The values in the table below are the formation energy, band gap, maximum zone-centre phonon frequency without LO shift and mean nearest-neighbour distance of 8 crystals of three elements, calculated with PBEsol using VASP 6.6.1.

| crystal | formation energy (eV/atom) | band gap (eV) | max. phonon at Γ, no LO shift (cm⁻¹) | mean nearest-neighbour distance (Å) |
|---|---|---|---|---|
| CdSiSb2 (P4/mmm) | 0.29 | 0.000 | 137.6 | 3.0247 |
| AlSbAs2 (P-4m2) | 0.08 | 0.000 | 316.4 | 2.5464 |
| CsK2Sb (Heusler) | −0.42 | 1.047 | 110.3 | 3.7040 |
| SiSnS4 (I-4) | −0.51 | 2.126 | 524.2 | 2.1791 |
| SnCO4 (P321) | −0.81 | 0.907 | 1293.5 | 1.6139 |
| K5AgS3 (P-62m) | −0.82 | 1.135 | 259.2 | 2.8535 |
| TiSiO4 (Pmmm) | −2.89 | 1.221 | 895.2 | 1.8361 |
| LaNbO4 (P-4m2) | −2.94 | 1.352 | 633.3 | 2.1501 |

Of all the crystals in the table, SnCO4 has the highest maximum zone-centre phonon frequency without LO shift, at 1293.5 cm⁻¹, while CsK2Sb has the lowest, at 110.3 cm⁻¹. The maximum zone-centre phonon frequency without LO shift and the mean nearest-neighbour distance put the crystals in precisely opposite orders, with no crystal out of place. The 3 crystals that contain oxygen have a mean maximum zone-centre phonon frequency without LO shift of 940.7 cm⁻¹, while the others average 269.5 cm⁻¹.